The table below lists the gap between filled and empty levels and distance to the site's neighbours of 7 manganese-doped crystals that contain sulfur, as calculated with r2SCAN in VASP.

| crystal | crystal structure | defect | gap between filled and empty levels (eV) | mean distance to neighbours (Å) |
|---|---|---|---|---|
| PbS | rock salt | Mn-doped, cell of 32 atoms | 0.661 | 2.7837 |
| Cd2HgSeS2 | P3m1 | Mn-doped, cell of 24 atoms | 0.399 | 2.4790 |
| CdS | rock salt | Mn-doped, cell of 32 atoms | 0.348 | 2.6583 |
| SiS2 | I-42d | Mn-doped, cell of 24 atoms | 0.000 | 2.2158 |
| AlTlS2 | P6_3/mmc | Mn-doped, cell of 32 atoms | 0.000 | 2.4729 |
| Cu2ZnSnS4 | I-42m | Mn-doped, cell of 32 atoms | 0.000 | 2.3970 |
| CuCSN | R3m | Mn-doped, cell of 32 atoms | 0.000 | 1.9210 |

The distance to the site's neighbours ranges from 1.9210 Å for Mn-doped CuCSN to 2.7837 Å for Mn-doped PbS. Taken as a whole, the data suggest that a larger distance to the site's neighbours is usually accompanied by a larger gap between filled and empty levels.

An exception is Mn-doped CdS compared with Mn-doped Cd2HgSeS2: its distance to the site's neighbours is larger, 2.6583 Å against 2.4790 Å, yet its gap between filled and empty levels, 0.348 eV, is smaller than the 0.399 eV of Mn-doped Cd2HgSeS2. With almost equal distance to the site's neighbours, namely 2.4790 Å for Mn-doped Cd2HgSeS2 and 2.4729 Å for Mn-doped AlTlS2, the two crystals nevertheless show a clear difference in gap between filled and empty levels: 0.399 eV and 0.000 eV.